Work function, density of states near the Fermi level and surface energy of films that contain titanium

The following data cover 8 films that contain titanium. For each crystal they give the work function, density of states near the Fermi level and surface energy, calculated with PBEsol in VASP 6.6.1.

```
crystal           crystal structure   film  work function (eV)  DOS within 0.2 eV of the Fermi level (states/eV per atom)  surface energy (J/m²)
TiTaC(11-20)                    R3m  7.7 Å                3.41                                                       0.91                  3.471
Hf2Ti2C3N(11-20)               R-3m  4.7 Å                3.78                                                       0.42                  3.678
Hf4TiC5(100)                   C2/m  9.3 Å                3.82                                                       0.50                  4.285
ZrTiC2(010)                    Pmmn  4.8 Å                4.19                                                       0.71                  3.119
TiTaRu2(100)                   Pmma  4.4 Å                4.46                                                       0.64                  2.409
TiSiGe(010)                    C2/c  8.4 Å                4.52                                                       0.58                  1.692
TiNbSi4(010)                 P2_1/m  5.4 Å                4.58                                                       0.49                  1.794
TiPt3(111)               Cu3Au type  9.0 Å                5.36                                                       0.50                  2.006
```

At 5.36 eV, the work function of TiPt3(111) is the largest in the set. At 3.41 eV, that of TiTaC(11-20) is the smallest. The data show a tendency for the surface energy and the work function to move in opposite directions. A crystal with a higher surface energy mostly has a smaller work function. Hf4TiC5(100) runs against this tendency when compared with TiTaC(11-20). Its surface energy is higher, with 4.285 J/m² as opposed to 3.471 J/m². Its work function, however, is larger, with 3.82 eV as opposed to 3.41 eV. The 4 crystals that contain carbon have a mean work function of 3.80 eV. The remaining crystals average 4.73 eV.